### Calculated minimum direct gaps for crystals that contain aluminium

This table collects calculated minimum direct gaps for 9 crystals that contain aluminium. The calculations used G0W0@PBEsol and were carried out in VASP. The calculations use geometries relaxed earlier with LDA. Mean atomic masses are taken from the chemical formulas, not from the calculations.

| crystal | structure | minimum direct gap (eV) | mean atomic mass (u) |
|---|---|---|---|
| GaAlAs2 | R3m | 1.84 | 62 |
| YAlGa2N4 | P2/m | 2.26 | 39 |
| AlAs | wurtzite | 2.60 | 51 |
| Ba2TaAlO6 | P4/mmm | 2.95 | 58 |
| AlAuC2O6 | R-3 | 3.56 | 34 |
| AlBN2 | P-4m2 | 4.56 | 16 |
| GaAlN2 | P-4m2 | 4.56 | 31 |
| Al3BN4 | P3m1 | 6.09 | 18 |
| AlGaO3 | R3c | 6.62 | 29 |

The largest and smallest values of minimum direct gap are found for AlGaO3 (6.62 eV) and GaAlAs2 (1.84 eV) respectively. There is an inverse tendency: where the mean atomic mass is higher, the minimum direct gap is usually smaller. One exception is Ba2TaAlO6 compared with YAlGa2N4. Its mean atomic mass of 58 u exceeds the 39 u of YAlGa2N4, while its minimum direct gap of 2.95 eV is larger than the 2.26 eV of YAlGa2N4.